### Electron affinity and surface energy of films that contain silicon

This table holds the calculated electron affinity and surface energy of 6 films that contain silicon. The calculations were done in VASP 6.6.1 at the r2SCAN level.

| crystal | crystal structure | film | electron affinity (eV) | surface energy (J/m²) |
|---|---|---|---|---|
| SnSiO4(010) | Cmmm | 9.7 Å | 5.289 | 1.5 |
| Ge2SiN4(010) | P2_1/m | 7.6 Å | 4.769 | 2.5 |
| Ti2Pt2SiGe(11-20) | R3m | 10.4 Å | 4.126 | 2.2 |
| HfSiC2(11-20) | R3m | 8.3 Å | 2.887 | 1.6 |
| Li2SiO3(110) | Cmc2_1 | 14.0 Å | 1.049 | 1.1 |
| Rb2SiF6(110) | Fm-3m | 9.2 Å | 0.888 | 0.2 |

The surface energy is highest for Ge2SiN4(010) (2.5 J/m²) and lowest for Rb2SiF6(110) (0.2 J/m²). On the whole, a larger electron affinity tends to come with a higher surface energy. This does not hold for SnSiO4(010) and Ti2Pt2SiGe(11-20). The electron affinity of SnSiO4(010) is larger (5.289 eV against 4.126 eV), but its surface energy of 1.5 J/m² is lower than the 2.2 J/m² of Ti2Pt2SiGe(11-20).